# Calculated defect formation energy and density of states near the Fermi level of hydrogen interstitials in crystals that contain arsenic

This section reports calculated defect formation energy and density of states near the Fermi level for 10 hydrogen interstitials in crystals that contain arsenic. All values were obtained with PBEsol as implemented in VASP.

| crystal | crystal structure | defect | defect formation energy (eV) | DOS within 0.4 eV of the Fermi level (states/eV per atom) |
|---|---|---|---|---|
| Ga2SbAs | R3m | H interstitial, cell of 33 atoms | 1.29 | 0.11 |
| Ga2InSbAs2 | P3m1 | H interstitial, cell of 25 atoms | 1.17 | 0.12 |
| Ga3Sb2As | P3m1 | H interstitial, cell of 25 atoms | 1.16 | 0.12 |
| NiRhAs | P4/nmm | H interstitial, cell of 25 atoms | 1.03 | 0.27 |
| BeGeAs2 | P3m1 | H interstitial, cell of 37 atoms | 0.84 | 0.12 |
| YAs | rock salt | H interstitial, cell of 33 atoms | 0.67 | 0.14 |
| AlInSbAs | R3m | H interstitial, cell of 29 atoms | 0.55 | 0.40 |
| In3Sb2As | P-3m1 | H interstitial, cell of 25 atoms | 0.48 | 0.42 |
| NaFeAs | P4/nmm | H interstitial, cell of 25 atoms | 0.28 | 0.53 |
| AlIn2As2N | Imm2 | H interstitial, cell of 31 atoms | -0.18 | 0.15 |

- A higher defect formation energy mostly goes together with a lower density of states near the Fermi level in this table.
- One departure from the trend concerns the H interstitial in NiRhAs and the H interstitial in YAs. With a defect formation energy of 1.03 eV, the H interstitial in NiRhAs lies above the H interstitial in YAs at 0.67 eV, but its density of states near the Fermi level, 0.27 states/eV per atom, is higher than that of the H interstitial in YAs, 0.14 states/eV per atom.
- The comparison of the H interstitial in AlInSbAs with the H interstitial in AlIn2As2N gives a further counterexample. Here the H interstitial in AlInSbAs has the higher defect formation energy (0.55 eV versus -0.18 eV), and its density of states near the Fermi level, at 0.40 states/eV per atom, is nevertheless higher than the value of 0.15 states/eV per atom for the H interstitial in AlIn2As2N.
- The 3 crystals that contain gallium have a mean density of states near the Fermi level of 0.12 states/eV per atom, compared with 0.29 states/eV per atom for the remaining ones.

The defects are neutral, and each energy is referenced to the pure elements as the source or sink of the exchanged atoms.